Below are the formation energy and minimum direct gap of 8 crystals of space group I4/m. These were computed, not measured. We used PBEsol as run in VASP 6.6.1. No calculation was needed for the mean atomic mass. The formula fixed it.

```
crystal    formation energy (eV/atom)  minimum direct gap (eV)  mean atomic mass (u)
Sr2PtTeO6                      -1.769                    0.233                  59.4
HfGeO3                         -2.469                    1.847                  59.8
Mg2ZrHfO6                      -2.920                    2.041                  41.4
ScTaPb2O6                      -2.455                    2.351                  73.6
Mg2HfTiO6                      -2.900                    2.585                  37.1
Ca2ScAsO6                      -2.743                    3.274                  29.6
Ca2ZrHfO6                      -3.406                    3.907                  44.6
Sr2ZrHfO6                      -3.456                    3.915                  54.1
```

We saw a tendency in the table. Where the minimum direct gap was larger, the formation energy was mostly lower. An exception appeared with Ca2ScAsO6. Its minimum direct gap of 3.274 eV exceeded the 2.041 eV of Mg2ZrHfO6. Its formation energy of -2.743 eV/atom was nonetheless higher than that of Mg2ZrHfO6, which was -2.920 eV/atom. Consider Mg2ZrHfO6 2.041 eV, Ca2ZrHfO6 3.907 eV, Sr2ZrHfO6 3.915 eV. Only one element changed, moving down a group. The minimum direct gap increased every time. Among the crystals that contain zirconium, 3 in all, the minimum direct gap averaged 3.288 eV. The remaining crystals averaged 2.058 eV.